## Minimum direct gaps of crystals of space group R3m that contain nitrogen from calculation

For 9 crystals of space group R3m that contain nitrogen, the minimum direct gaps given below were calculated with HSEsol using VASP 6.6.1. Each crystal structure had been relaxed with r2SCAN beforehand. Only the mean atomic mass is taken from the formula. The other values are calculated.

```
crystal    mean atomic mass (u)  minimum direct gap (eV)
MgSnN2                     42.8                    0.665
YSc2Al2N5                  30.3                    2.317
YSc2Ga2N5                  38.8                    2.473
Sc3AlInN5                  34.7                    2.772
YSc2In2N5                  47.8                    2.773
ScB4N5                     15.8                    3.307
GaB4N5                     18.3                    4.414
Al2B3N5                    15.6                    5.102
NaCNO                      16.3                    6.074
```

Of all entries, NaCNO has the largest minimum direct gap (6.074 eV) and MgSnN2 has the smallest (0.665 eV). Crystals with a higher mean atomic mass mostly have a smaller minimum direct gap.

The tendency does not hold for YSc2In2N5 and YSc2Al2N5. Although YSc2In2N5 has the higher mean atomic mass, 47.8 u compared with 30.3 u, its minimum direct gap of 2.773 eV is larger than the 2.317 eV of YSc2Al2N5. Replacing one element by the next one down its group raises the minimum direct gap each time: YSc2Al2N5 2.317 eV, YSc2Ga2N5 2.473 eV, YSc2In2N5 2.773 eV.